The densities of states near the Fermi level given below for 17 crystals that contain nitrogen were obtained from WC calculations performed with FLEUR MaX-R8.1. Prior to these calculations, the geometries were optimised with PBEsol. Unlike the other columns, the mean atomic mass is obtained from the formula alone and not from the calculations.

| crystal | structure | DOS within 0.2 eV of the Fermi level (states/eV per atom) | mean atomic mass (u) |
|---|---|---|---|
| ZrTaCN | P3m1 | 0.71 | 74.5 |
| Hf2Mo2CN | Cmmm | 0.60 | 95.8 |
| TiWN | R3m | 0.55 | 81.9 |
| LiTaNCl | P-6m2 | 0.53 | 59.3 |
| BeReN2 | P6_3/mmc | 0.51 | 55.8 |
| Nb3V2CN4 | Immm | 0.50 | 44.9 |
| Hf4CN2 | I4/mmm | 0.47 | 107.7 |
| TaNb2CN2 | P-6m2 | 0.40 | 67.8 |
| ZrTa2N3 | P-3m1 | 0.39 | 82.5 |
| ZrHfNb2N4 | P-6m2 | 0.36 | 63.9 |
| TaWMo2N4 | P3m1 | 0.34 | 76.6 |
| Hf4TiN5 | I4/mmm | 0.34 | 83.2 |
| VW2CN2 | P3m1 | 0.34 | 76.4 |
| Zr4HfN5 | I4/m | 0.32 | 61.3 |
| HfTiCN | R-3m | 0.32 | 63.1 |
| ZrTaNb2N4 | P-6m2 | 0.22 | 64.3 |
| TaNbN2 | P-6m2 | 0.19 | 75.5 |

ZrTaCN shows the highest density of states near the Fermi level of all entries, 0.71 states/eV per atom. At the other end of the range lies TaNbN2, with 0.19 states/eV per atom. For the crystals considered here, knowing the density of states near the Fermi level gives little indication of the mean atomic mass.